### Mean nearest-neighbour distance and band gap of crystals that contain germanium

In this section we look at 9 crystals that contain germanium, whose mean nearest-neighbour distance and band gap were calculated with revPBE in the unnamed plane-wave code and are given in the table below. We should add that the mean atomic mass does not come from the calculations, since it is fixed by the chemical formula alone.

| crystal | structure | mean nearest-neighbour distance (Å) | band gap (eV) | mean atomic mass (u) |
|---|---|---|---|---|
| NiPdSiGe | Pmn2_1 | 2.4192 | 0.000 | 66.46 |
| Si2Ge3Sn | Cm | 2.4734 | 0.000 | 65.46 |
| Ti3Ni3SiGe2 | P-62m | 2.4724 | 0.000 | 54.78 |
| Si2Ge3Sn | Cc | 2.4726 | 0.343 | 65.46 |
| SiGe4SnN8 | R3m | 1.9275 | 1.297 | 39.24 |
| Si2Ge3Sn | Imm2 | 2.4731 | 0.185 | 65.46 |
| Ti3Mo3SiGe2 | P-62m | 2.5824 | 0.000 | 67.20 |
| HfGe5N8 | Pm | 1.8771 | 1.451 | 46.69 |
| ZnGeN2 | Pna2_1 | 1.9303 | 1.585 | 41.51 |

The table suggests that the mean nearest-neighbour distance generally follows the mean atomic mass: crystals whose mean atomic mass is higher mostly have a mean nearest-neighbour distance that is larger too. The tendency does not hold for NiPdSiGe and Si2Ge3Sn (Cm). With a higher mean atomic mass (66.46 u against 65.46 u), NiPdSiGe still has a smaller mean nearest-neighbour distance (2.4192 Å against 2.4734 Å). The mean nearest-neighbour distance is largest for Ti3Mo3SiGe2, where it reaches 2.5824 Å, and smallest for HfGe5N8, where it comes to 1.8771 Å.